Results for crystals that contain bromine: density, shear modulus, volume per atom and maximum zone-centre phonon frequency without LO shift

For each of 7 crystals that contain bromine, the table gives the density, shear modulus, volume per atom and maximum zone-centre phonon frequency without LO shift as calculated with SevenNet-0+D3(BJ) in SevenNet.

```
crystal    structure  density (g/cm³)  shear modulus (GPa)  volume per atom (Å³)  max. phonon at Γ, no LO shift (cm⁻¹)
GaSBr           Pmmn             4.29                16.39                 23.47                                   279
Ti2IBrN2        Pmm2             4.81                24.89                 19.03                                   499
Ti2BrN2Cl       Pmm2             3.88                26.97                 17.07                                   535
In2BrClO2       Pmm2             4.98                17.09                 20.96                                   544
Ti2BrN2F        Pmm2             4.21                31.01                 14.64                                   551
C5Br4         P2_1/c             3.26                 3.90                 21.50                                  1482
Sc2H3Br3         R32             4.19                25.50                 16.47                                  1833
```

The shear modulus and the volume per atom tend to move in opposite directions in this set. Against this trend, GaSBr has a volume per atom of 23.47 Å³, which is larger than the 21.50 Å³ of C5Br4, although its shear modulus of 16.39 GPa is higher than the 3.90 GPa of C5Br4. I split the table into the 3 crystals that contain titanium and the others. The mean shear modulus is 27.62 GPa in the first group and 15.72 GPa in the second.